### Crystals of space group C222 and their calculated Debye temperature, density, Poisson's ratio and shear modulus

The table below gives Debye temperature, density, Poisson's ratio and shear modulus for 18 crystals of space group C222. All values were obtained from PET-OMat-S calculations carried out in UPET 0.3.1.

| crystal | elastic Debye temperature (K) | density (g/cm³) | Poisson's ratio | shear modulus (GPa) |
|---|---|---|---|---|
| Al4Cu2AsPSe4 | 333.76 | 4.1 | 0.2912 | 32.7 |
| Al4GaInAs6 | 335.13 | 4.2 | 0.2557 | 36.3 |
| ZrTiNb2Si8 | 634.02 | 5.1 | 0.1969 | 114.7 |
| TaNbV2O8 | 455.08 | 5.4 | 0.3518 | 55.0 |
| ZnBeCd3Te4Se | 197.97 | 5.4 | 0.3037 | 18.8 |
| Zr2TiTaSi8 | 555.98 | 5.7 | 0.2023 | 100.8 |
| HfVMo2O8 | 332.32 | 5.8 | 0.4146 | 31.2 |
| Zr3TaSi8 | 529.79 | 5.8 | 0.2048 | 96.5 |
| NbMo2Si6 | 654.58 | 6.0 | 0.2128 | 137.5 |
| ZnCdHgSe3 | 190.10 | 6.1 | 0.3279 | 18.2 |
| In2SbP | 213.19 | 6.4 | 0.3205 | 22.3 |
| GaInSb2 | 173.48 | 6.8 | 0.3481 | 16.1 |
| Fe3CoB4 | 723.56 | 7.1 | 0.2779 | 133.6 |
| AgAuSn8 | 114.28 | 7.9 | 0.4230 | 8.0 |
| Hf3TaSi8 | 456.67 | 8.2 | 0.2220 | 99.7 |
| TaV2Ge6 | 426.38 | 8.6 | 0.2396 | 88.8 |
| HfTa2Si6 | 484.15 | 8.6 | 0.2214 | 114.1 |
| Hf8C5N | 427.70 | 12.6 | 0.2417 | 123.7 |

The density does not follow the shear modulus in any evident way here. The density ranges from 4.1 g/cm³ for Al4Cu2AsPSe4 to 12.6 g/cm³ for Hf8C5N. For ZrTiNb2Si8 and HfTa2Si6, the shear modulus is nearly the same, 114.7 GPa and 114.1 GPa, whereas the density differs clearly, 5.1 g/cm³ compared with 8.6 g/cm³.